Properties of crystals that contain silicon: formation energy and volume per atom

Calculations with PBEsol, performed in CP2K, provide the formation energy and volume per atom of the 15 crystals that contain silicon shown below.

```json
[
  {"crystal": "TaSi", "structure": "Cmmm", "formation energy (eV/atom)": -0.3148, "volume per atom (Å³)": 15.415},
  {"crystal": "WSi2C3", "structure": "P3m1", "formation energy (eV/atom)": 0.1154, "volume per atom (Å³)": 11.172},
  {"crystal": "Zr2SiGeTe8", "structure": "Pmmm", "formation energy (eV/atom)": -0.2173, "volume per atom (Å³)": 31.025},
  {"crystal": "CoNi3Si2Ge2", "structure": "P4mm", "formation energy (eV/atom)": -0.3147, "volume per atom (Å³)": 12.184},
  {"crystal": "Si4Ge2Pb3C5", "structure": "Cm", "formation energy (eV/atom)": 0.5348, "volume per atom (Å³)": 17.704},
  {"crystal": "TaSiGe2", "structure": "P3m1", "formation energy (eV/atom)": 0.6490, "volume per atom (Å³)": 22.932},
  {"crystal": "Zr3Ru2WSi3", "structure": "Amm2", "formation energy (eV/atom)": -0.8673, "volume per atom (Å³)": 15.977},
  {"crystal": "GeSiC2", "structure": "P3m1", "formation energy (eV/atom)": 0.6842, "volume per atom (Å³)": 11.748},
  {"crystal": "Si6GeC", "structure": "Cm", "formation energy (eV/atom)": 0.1701, "volume per atom (Å³)": 17.945},
  {"crystal": "Pt2Ir2Si3Ge", "structure": "Pm", "formation energy (eV/atom)": -0.6580, "volume per atom (Å³)": 14.955},
  {"crystal": "TaSiGe", "structure": "I4mm", "formation energy (eV/atom)": -0.3557, "volume per atom (Å³)": 15.387},
  {"crystal": "Co3IrSi4", "structure": "R3", "formation energy (eV/atom)": -0.5992, "volume per atom (Å³)": 11.344},
  {"crystal": "HfSi", "structure": "Pnma", "formation energy (eV/atom)": -0.9176, "volume per atom (Å³)": 16.806},
  {"crystal": "NbW2MoSi8", "structure": "Cmmm", "formation energy (eV/atom)": -0.5162, "volume per atom (Å³)": 13.719},
  {"crystal": "Cs4Si3Se3", "structure": "Fmm2", "formation energy (eV/atom)": -0.4748, "volume per atom (Å³)": 37.417}
]
```

The largest volume per atom belongs to Cs4Si3Se3 (37.417 Å³), the smallest to WSi2C3 (11.172 Å³). The formation energy and the volume per atom of these crystals show no evident connection.